Table: mean nearest-neighbour distance, maximum atomic spin moment and density of states near the Fermi level of single layers that contain oxygen

Calculated mean nearest-neighbour distance, maximum atomic spin moment and density of states near the Fermi level for 6 single layers that contain oxygen are tabulated here. Method: PBEsol, program: unnamed code.

```
crystal,mean nearest-neighbour distance (Å),max. spin moment of an atom (μB),DOS within 0.2 eV of the Fermi level (states/eV per atom)
FeClO,2.0346,3.08,0.95
FeNiO4,1.8554,1.70,0.36
VBrO,2.1296,1.47,0.78
VClO,2.0783,1.47,0.79
CoNiO4,1.8538,0.72,0.43
VMoO5,1.7135,0.35,0.23
```

FeClO has the highest density of states near the Fermi level (0.95 states/eV per atom), VMoO5 the lowest (0.23 states/eV per atom). The density of states near the Fermi level and the mean nearest-neighbour distance tend to rise together, with some exceptions. FeClO and VBrO run against this: FeClO has the higher density of states near the Fermi level (0.95 states/eV per atom against 0.78 states/eV per atom), yet its mean nearest-neighbour distance is smaller, 2.0346 Å against 2.1296 Å.